Below are 10 films that contain indium with their work function and surface energy, all computed with PBEsol using VASP.

```json
[
  {"crystal": "SrIn3(0001)", "crystal structure": "P6_3/mmc", "film": "5.0 Å", "work function (eV)": 3.474, "surface energy (J/m²)": 0.598},
  {"crystal": "LuIn3(111)", "crystal structure": "Cu3Au type", "film": "5.2 Å", "work function (eV)": 3.722, "surface energy (J/m²)": 0.881},
  {"crystal": "InAg(11-20)", "crystal structure": "P3m1", "film": "7.8 Å", "work function (eV)": 4.022, "surface energy (J/m²)": 0.568},
  {"crystal": "GaIn3Te4(010)", "crystal structure": "P-1", "film": "13.9 Å", "work function (eV)": 4.065, "surface energy (J/m²)": 0.358},
  {"crystal": "In2BiTe3(10-10)", "crystal structure": "P-3m1", "film": "11.5 Å", "work function (eV)": 4.120, "surface energy (J/m²)": 0.344},
  {"crystal": "InAgSn(010)", "crystal structure": "Amm2", "film": "8.7 Å", "work function (eV)": 4.210, "surface energy (J/m²)": 0.616},
  {"crystal": "InBi(001)", "crystal structure": "P4/nmm", "film": "14.7 Å", "work function (eV)": 4.351, "surface energy (J/m²)": 0.304},
  {"crystal": "NbInSi2(11-20)", "crystal structure": "R3m", "film": "3.4 Å", "work function (eV)": 4.460, "surface energy (J/m²)": 1.059},
  {"crystal": "InSb(110)", "crystal structure": "Cmcm", "film": "13.0 Å", "work function (eV)": 4.478, "surface energy (J/m²)": 0.643},
  {"crystal": "AlIn2SbP2(010)", "crystal structure": "Imm2", "film": "6.3 Å", "work function (eV)": 4.629, "surface energy (J/m²)": 0.695}
]
```

No pattern connecting surface energy and work function emerges from this table. No crystal in the table exceeds AlIn2SbP2(010) in work function (4.629 eV), and none falls below SrIn3(0001) (3.474 eV).